## Band gaps of crystals of space group R-3m

The following table gathers 16 crystals of space group R-3m, together with their band gaps as calculated at the HSE06@PBE level in GPAW. Before these calculations, all structures were relaxed with a different method, PBE. Unlike the other columns, the mean atomic mass was not calculated but simply follows from the formula of each crystal.

\begin{tabular}{lrr}
\hline
crystal & mean atomic mass (u) & band gap (eV) \\
\hline
TlBiTe2 & 167.1 & 0.723 \\
TlBiSe2 & 142.8 & 0.561 \\
TlBiS2 & 119.4 & 0.905 \\
Cs4NbInBr12 & 94.3 & 2.048 \\
LiInAg6O4 & 69.4 & 1.352 \\
CaMgI2F2 & 59.4 & 4.267 \\
NaLuO2 & 57.5 & 5.636 \\
KSbO2 & 48.2 & 1.062 \\
K4CdP2 & 47.2 & 1.401 \\
Mg8As4BrCl3 & 42.5 & 1.418 \\
LiSbO2 & 40.2 & 1.430 \\
LiYS2 & 40.0 & 3.026 \\
MgZnS2 & 38.5 & 2.185 \\
CaCdF4 & 38.1 & 6.270 \\
KYF4 & 34.0 & 9.233 \\
KNaF2 & 25.0 & 8.055 \\
\hline
\end{tabular}

As a rule, though not without exceptions, the crystals whose mean atomic mass is higher are those whose band gap is smaller. Contrary to this tendency, Cs4NbInBr12 has a higher mean atomic mass than KSbO2 (94.3 u against 48.2 u), while its band gap is larger (2.048 eV against 1.062 eV). You will find one more exception when you look at CaMgI2F2 and Mg8As4BrCl3: the mean atomic mass of CaMgI2F2 is higher, 59.4 u against 42.5 u, while its band gap is still larger, 4.267 eV compared with 1.418 eV. A mean band gap of 6.956 eV is found for the 4 crystals that contain fluorine, against 1.812 eV for all the others. As for the band gap, the two ends of the range are marked by KYF4 with 9.233 eV and by TlBiSe2 with 0.561 eV.